The table collects calculated formation energy and volume per atom for 19 crystals of three elements. The method was PBE+D3, and the program CP2K. Unlike the other columns, the mean atomic mass was not calculated but taken from the formula.

| crystal | mean atomic mass (u) | formation energy (eV/atom) | volume per atom (Å³) |
|---|---|---|---|
| ZnSnN2 (P-4m2) | 53.0 | 0.007 | 13.95 |
| In3As2N (Imm2) | 84.7 | −0.068 | 24.02 |
| GaAlSb2 (P3m1) | 85.1 | −0.150 | 29.74 |
| In2SbAs (P3m1) | 106.6 | −0.159 | 32.53 |
| CaAl2In2 (Imm2) | 64.7 | −0.181 | 24.52 |
| MgIn2N2 (R-3m) | 56.4 | −0.232 | 14.87 |
| GaInAs2 (Pmc2_1) | 83.6 | −0.289 | 26.27 |
| Li7Cu2N3 (R-3m) | 18.1 | −0.429 | 10.68 |
| Ag2IBr (Imma) | 105.6 | −0.452 | 26.35 |
| LiAlTe2 (Amm2) | 72.3 | −0.514 | 26.24 |
| Zn2TeSe (P3m1) | 84.3 | −0.553 | 25.87 |
| Zn3HgSe4 (P3m1) | 89.1 | −0.563 | 24.44 |
| ZnSiN2 (R3m) | 30.4 | −0.585 | 10.65 |
| CuSnO2 (P4mm) | 53.6 | −0.735 | 15.78 |
| NaBiS2 (I4_1/amd) | 74.0 | −0.813 | 23.69 |
| InB6N7 (Fmm2) | 19.8 | −0.864 | 10.29 |
| Cs3HI2 (P4/mmm) | 108.9 | −1.186 | 57.97 |
| CsPbCl3 (cubic perovskite) | 89.3 | −1.724 | 37.09 |
| Lu3GaO6 (R3) | 69.1 | −3.106 | 12.77 |

By and large, volume per atom and mean atomic mass rise together in this table, with a larger volume per atom usually meaning a higher mean atomic mass. Compare GaInAs2 with Zn3HgSe4. The volume per atom of GaInAs2 is 26.27 Å³, that of Zn3HgSe4 24.44 Å³, and yet the mean atomic mass of GaInAs2 (83.6 u) is lower than that of Zn3HgSe4 (89.1 u). Dividing the table into the 6 crystals that contain nitrogen and those that do not gives mean volume per atom values of 14.08 Å³ and 27.94 Å³ respectively.